**Worked example: effective electron mass and band gap of crystals of space group Amm2**

Using VASP 6.6.1 at the PBE level, we computed the effective electron mass and band gap of 8 crystals of space group Amm2. The table collects these results. Before the calculations, all structures were relaxed with a different method, PBEsol. No calculation is behind the mean atomic mass. The formula of each crystal determines it.

| crystal | electron mass (mₑ) | band gap (eV) | mean atomic mass (u) |
|---|---|---|---|
| MgZnCd2O4 | 0.1 | 0.46 | 47.31 |
| ZrZn2Cu4GeS8 | 0.2 | 0.57 | 50.33 |
| NaAgCl2 | 0.3 | 1.69 | 50.44 |
| Na5LiS6 | 0.3 | 0.68 | 26.19 |
| NbSn2SbO6 | 0.4 | 1.20 | 54.81 |
| Ba2TiSnO6 | 0.4 | 2.29 | 53.72 |
| BaSrHf2O6 | 0.6 | 2.89 | 67.79 |
| ZrHf3O8 | 0.9 | 4.39 | 62.89 |

The effective electron mass ranges from 0.1 mₑ for MgZnCd2O4 to 0.9 mₑ for ZrHf3O8. Crystals with a larger band gap mostly have a larger effective electron mass as well, although this is a tendency rather than a strict rule. A counterexample is found in NaAgCl2 and NbSn2SbO6: 1.69 eV against 1.20 eV in band gap, so NaAgCl2 has the larger band gap, but 0.3 mₑ against 0.4 mₑ in effective electron mass, so its effective electron mass is smaller. Split the table into the 5 crystals that contain oxygen and the rest. The mean effective electron mass is 0.5 mₑ in the first group and 0.3 mₑ in the second.

It is common for PBE to give band gaps below the measured values. Calculations of this kind do not tell us whether all of these crystals can be made, and some of them exist only on paper.